Calculated minimum optical phonon frequency, elastic constant C33 and elastic constant C44 for crystals of space group R3

Calculated minimum optical phonon frequency, elastic constant C33 and elastic constant C44 for 14 crystals of space group R3 are tabulated here. Method: PET-OMat-S, program: UPET 0.3.1.

| crystal | min. optical phonon at Γ (cm⁻¹) | C33 (GPa) | C44 (GPa) |
|---|---|---|---|
| Mn3CoSi4 | 187.42 | 351 | 125 |
| Fe4Si3Ge | 171.42 | 379 | 118 |
| Co3IrSi4 | 121.41 | 396 | 95 |
| Li2ZrWO6 | 156.33 | 235 | 92 |
| Fe4Si3Sn | 141.77 | 267 | 88 |
| Al4Ni3Pt | 124.97 | 269 | 87 |
| HfMnNi2O6 | 149.39 | 218 | 80 |
| CdCo2SnO6 | 102.60 | 233 | 76 |
| Fe4Si3Pb | 98.03 | 221 | 53 |
| Ge3Sn3N8 | 91.12 | 263 | 52 |
| Si3Pb3N8 | 61.03 | 301 | 50 |
| TiV2RuO6 | 77.06 | 275 | 42 |
| Ni4Si3Ge | 105.31 | 202 | 25 |
| V3Al3P8 | 64.37 | 61 | 16 |

Mn3CoSi4 has the highest minimum optical phonon frequency (187.42 cm⁻¹), Si3Pb3N8 the lowest (61.03 cm⁻¹). In most cases a higher elastic constant C44 comes with a higher minimum optical phonon frequency. The comparison between Co3IrSi4 and HfMnNi2O6 breaks the pattern. The elastic constant C44 is 95 GPa for Co3IrSi4 and 80 GPa for HfMnNi2O6, but the minimum optical phonon frequency of Co3IrSi4, 121.41 cm⁻¹, is lower than the 149.39 cm⁻¹ found for HfMnNi2O6. Likewise, Ge3Sn3N8 has a higher elastic constant C44 than Ni4Si3Ge (52 GPa against 25 GPa) while its minimum optical phonon frequency (91.12 cm⁻¹) is lower than that of Ni4Si3Ge (105.31 cm⁻¹). Some of these crystals exist only on paper, and the calculations do not tell which of them can be made.